The following 9 point defects in crystals that contain selenium were calculated with LDA in SIESTA 5.4.2, and the table gives their density of states near the Fermi level and distance to the site's neighbours.

| crystal | crystal structure | defect | DOS within 0.4 eV of the Fermi level (states/eV per atom) | mean distance to neighbours (Å) |
|---|---|---|---|---|
| NbSe2 | – | 4.17% P, sheet | 0.59 | 2.42 |
| NbInTe2Se2 | P2/m | 25% I | 0.42 | 2.98 |
| PtSe2 | – | 8.33% Bi, sheet | 0.09 | 2.81 |
| TiSnSe4 | – | 25% In, sheet | 0.35 | 2.73 |
| Cu3Se2 | P-42_1m | 25% Cl | 0.47 | 2.50 |
| NbW3SeS7 | P3m1 | 4.76% Sb | 0.33 | 2.79 |
| TaSe2 | CdI2 type | 11.1% Al, −3% biaxial strain in the (0001) plane | 0.47 | 2.49 |
| ScNbSe2S2 | P3m1 | 12.5% Cl | 0.63 | 2.56 |
| TiSnSe2S2 | P3m1 | 12.5% P | 0.30 | 2.57 |

The density of states near the Fermi level and the distance to the site's neighbours broadly move in opposite directions: a higher density of states near the Fermi level usually comes with a smaller distance to the site's neighbours. NbInTe2Se2 with 25% I and TiSnSe2S2 with 12.5% P do not follow this tendency. NbInTe2Se2 with 25% I has the higher density of states near the Fermi level (0.42 states/eV per atom against 0.30 states/eV per atom), but its distance to the site's neighbours (2.98 Å) is larger than that of TiSnSe2S2 with 12.5% P (2.57 Å). Of the crystals listed, NbInTe2Se2 with 25% I has the largest distance to the site's neighbours, at 2.98 Å, and NbSe2 with 4.17% P the smallest, at 2.42 Å.